**Table of minimum direct gap, density and volume per atom for crystals of space group P-6m2**

For 13 crystals of space group P-6m2, the table gives the minimum direct gap, density and volume per atom as calculated in CP2K 2026.2 at the optB88-vdW level. The mean atomic mass was obtained from the formula and is not an output of the runs.

```
crystal   mean atomic mass (u)  minimum direct gap (eV)  density (g/cm³)  volume per atom (Å³)
YPbAsI2                    125                     0.75            4.589                  45.2
WMoTe4                     132                     0.82            8.022                  27.3
ZnPbTe2                    132                     0.70            5.539                  39.6
Mo2SeS3                     61                     0.84            5.354                  19.0
WMo3Te8                    124                     0.81            7.577                  27.3
GaInSe2                     86                     0.24            5.026                  28.3
B2AsN                       28                     0.63            3.373                  13.6
BP                          21                     0.87            2.124                  16.3
Ca2AsBr                     59                     1.17            2.930                  33.3
B2PN                        17                     0.62            2.225                  12.4
LuPbAsI2                   142                     0.93            5.269                  44.8
GaBPN                       31                     0.96            3.331                  15.6
Mg4As2Se                    47                     0.39            2.727                  28.4
```

Of all entries, WMoTe4 has the highest density (8.022 g/cm³) and BP the lowest density (2.124 g/cm³). Compared pair by pair, the crystal whose mean atomic mass is higher usually has the higher density too. YPbAsI2 and Mo2SeS3 go against this tendency. YPbAsI2 has the higher mean atomic mass (125 u against 61 u), yet its density is lower: 4.589 g/cm³ against 5.354 g/cm³. The lower density of YPbAsI2 compared with Mo2SeS3 comes from its larger volume per atom, 45.2 Å³ against 19.0 Å³. This outweighs the heavier atoms of YPbAsI2. LuPbAsI2 and WMo3Te8 also go against the tendency. With 142 u, LuPbAsI2 has a higher mean atomic mass than WMo3Te8 with 124 u. Its density is nevertheless lower: 5.269 g/cm³ against 7.577 g/cm³. LuPbAsI2 is less dense than WMo3Te8 even though its atoms are heavier. The reason is the room its atoms take up, with a volume per atom of 44.8 Å³ against 27.3 Å³.